The table below lists the volume per atom, Young's modulus, Poisson's ratio and density of 6 elemental crystals, calculated with PBE+D3(BJ) in Quantum ESPRESSO.

| crystal | structure | volume per atom (Å³) | Young's modulus (GPa) | Poisson's ratio | density (g/cm³) |
|---|---|---|---|---|---|
| Au | fcc | 17.22 | 72.2 | 0.43 | 19.0 |
| Se | P3_221 | 24.39 | 46.8 | 0.22 | 5.4 |
| Se | P3_121 | 24.39 | 46.7 | 0.22 | 5.4 |
| Te | C2/m | 31.06 | 29.2 | 0.40 | 6.8 |
| S | P3_221 | 23.41 | 23.5 | 0.26 | 2.3 |
| S | P3_121 | 23.79 | 23.4 | 0.26 | 2.2 |

The Young's modulus is highest for Au and lowest for S (P3_121), at 72.2 GPa and 23.4 GPa respectively. The Young's modulus and the density tend to rise together: where the Young's modulus is higher, the density is usually higher too. The trend does not hold for every pair. Se (P3_221) has the higher Young's modulus (46.8 GPa against 29.2 GPa), yet its density is lower than that of Te (5.4 g/cm³ against 6.8 g/cm³).